## Crystals of space group R3m: mean nearest-neighbour distance and density

This page collects calculated mean nearest-neighbour distance and density for 14 crystals of space group R3m. The calculations used PBE+D3 as implemented in CP2K 2026.2. The mean atomic mass is not a calculated result. It follows from the formula.

```
crystal	mean atomic mass (u)	mean nearest-neighbour distance (Å)	density (g/cm³)
Al2PN	24.7	2.0303	2.73
SiC	20.0	1.8861	3.21
AlGaAsP	50.7	2.4099	3.83
GaInSbP	84.3	2.5040	5.03
AlGa6Sb3As4	79.3	2.5321	5.06
GaInSbAs	95.3	2.6421	5.34
InTe	121.2	2.8356	5.51
BiSbS3	85.4	2.7641	5.62
Cd5Hg2TeS6	91.7	2.5724	5.64
ZnCdTe2	108.2	2.7008	5.65
GeSn2C	80.5	2.2708	6.52
SbTe3	126.1	3.1330	6.59
BiSbSe3	113.5	2.8889	6.69
BiSbTe3	142.7	3.0942	7.00
```

- SbTe3 has the largest mean nearest-neighbour distance, at 3.1330 Å. SiC has the smallest, at 1.8861 Å.
- The mean nearest-neighbour distance and the mean atomic mass tend to rise together: where the mean nearest-neighbour distance is larger, the mean atomic mass is usually higher.
- Compare BiSbS3 and GaInSbAs: the mean nearest-neighbour distance of BiSbS3 is larger (2.7641 Å against 2.6421 Å), while its mean atomic mass of 85.4 u is lower than the 95.3 u of GaInSbAs.
- Replacing the element by the next one down its group raises the mean nearest-neighbour distance every time: BiSbS3 2.7641 Å, BiSbSe3 2.8889 Å, BiSbTe3 3.0942 Å.